## Crystals that contain sulfur, calculated maximum zone-centre phonon frequency without LO shift, mean nearest-neighbour distance and minimum optical phonon frequency

For 17 crystals that contain sulfur, the maximum zone-centre phonon frequency without LO shift, mean nearest-neighbour distance and minimum optical phonon frequency were calculated with PET-MAD-S 1.6 in UPET. The values are given below. The mean atomic mass requires no calculation beyond the formula.

<table>
<tr><th>crystal</th><th>structure</th><th>max. phonon at Γ, no LO shift (cm⁻¹)</th><th>mean atomic mass (u)</th><th>mean nearest-neighbour distance (Å)</th><th>min. optical phonon at Γ (cm⁻¹)</th></tr>
<tr><td>AuSbS2</td><td>P3m1</td><td>355</td><td>95.7</td><td>2.3955</td><td>-77</td></tr>
<tr><td>Sn4Te2SeS</td><td>Pmm2</td><td>183</td><td>105.1</td><td>2.9383</td><td>-114</td></tr>
<tr><td>ZrSO</td><td>P2_13</td><td>576</td><td>46.4</td><td>2.2558</td><td>141</td></tr>
<tr><td>Li2TaNbS6</td><td>R3</td><td>460</td><td>48.0</td><td>2.3487</td><td>81</td></tr>
<tr><td>MgZnCd4S6</td><td>P3m1</td><td>384</td><td>61.0</td><td>2.4664</td><td>27</td></tr>
<tr><td>HfMoS5</td><td>I4mm</td><td>500</td><td>62.1</td><td>2.2873</td><td>-63</td></tr>
<tr><td>CdSnS2</td><td>P4/mmm</td><td>160</td><td>73.8</td><td>2.8159</td><td>-73</td></tr>
<tr><td>TiZnCu2S4</td><td>I-42m</td><td>391</td><td>46.1</td><td>2.2965</td><td>73</td></tr>
<tr><td>HfSO</td><td>P2_13</td><td>601</td><td>75.5</td><td>2.2420</td><td>107</td></tr>
<tr><td>Al4SeS3</td><td>Pm</td><td>472</td><td>35.4</td><td>2.3228</td><td>69</td></tr>
<tr><td>InSbS2</td><td>P-6m2</td><td>287</td><td>75.2</td><td>2.7007</td><td>-50</td></tr>
<tr><td>Pb5SeS4</td><td>R-3m</td><td>250</td><td>124.3</td><td>3.0028</td><td>30</td></tr>
<tr><td>Mg2SeS</td><td>P-4m2</td><td>329</td><td>39.9</td><td>2.4941</td><td>110</td></tr>
<tr><td>CuInS2</td><td>P3m1</td><td>345</td><td>60.6</td><td>2.3537</td><td>38</td></tr>
<tr><td>Zr3PtS8</td><td>R-3m</td><td>336</td><td>60.4</td><td>2.4866</td><td>-33</td></tr>
<tr><td>SnPb2S3</td><td>Immm</td><td>207</td><td>104.9</td><td>2.9462</td><td>-123</td></tr>
<tr><td>Mg5SeS4</td><td>R3m</td><td>408</td><td>32.9</td><td>2.4622</td><td>45</td></tr>
</table>

The maximum zone-centre phonon frequency without LO shift and the mean nearest-neighbour distance tend to move in opposite directions. Against the tendency, the mean nearest-neighbour distance of Pb5SeS4 is larger than that of CdSnS2 (3.0028 Å against 2.8159 Å), although Pb5SeS4 has the higher maximum zone-centre phonon frequency without LO shift (250 cm⁻¹ against 160 cm⁻¹). A further exception is found for Li2TaNbS6 and TiZnCu2S4: Li2TaNbS6 has the higher maximum zone-centre phonon frequency without LO shift (460 cm⁻¹ against 391 cm⁻¹), yet its mean nearest-neighbour distance is larger than that of TiZnCu2S4 (2.3487 Å against 2.2965 Å). Maximum zone-centre phonon frequency without LO shift: maximum for HfSO (601 cm⁻¹), minimum for CdSnS2 (160 cm⁻¹). In the phonon table, imaginary frequencies are listed as negative values. A negative frequency indicates that the structure is not stable in the form computed. These results do not establish that every crystal listed can be made. Some have been described only on paper.